**Crystals of space group C2: effective hole masses**

For 9 crystals of space group C2, we calculated the effective hole masses with PBEsol in GPAW, and the results are gathered in the table below. The crystal structures were not relaxed with the same method. That step had already been done with r2SCAN. Unlike the other columns, the mean atomic mass needs no calculation of the crystal. The formula fixes it.

| crystal | hole mass (mₑ) | mean atomic mass (u) |
|---|---|---|
| TiSi2O6 | 2.642 | 22.23 |
| SiGe3O8 | 2.599 | 31.16 |
| V4WMoO16 | 1.859 | 33.62 |
| Al4GaInAs2P4 | 0.257 | 47.18 |
| Li2In2SeS3 | 0.559 | 52.33 |
| AlGa2In2P5 | 0.209 | 55.09 |
| LuYTa2O8 | 1.809 | 62.81 |
| Al2B3Sb5 | 0.180 | 69.52 |
| Al2Ga3Sb5 | 0.082 | 87.19 |

For the effective hole mass, the two extremes are TiSi2O6, at 2.642 mₑ, and Al2Ga3Sb5, at 0.082 mₑ. Crystals with a higher mean atomic mass mostly have a smaller effective hole mass, although this is a tendency rather than a strict rule. Compare LuYTa2O8 with Al4GaInAs2P4. Although the mean atomic mass of LuYTa2O8 (62.81 u) is higher than that of Al4GaInAs2P4 (47.18 u), the effective hole mass of LuYTa2O8 (1.809 mₑ) is larger than that of Al4GaInAs2P4 (0.257 mₑ). If we separate out the 4 crystals that contain oxygen, their effective hole mass averages 2.227 mₑ. For the rest, the average is 0.257 mₑ.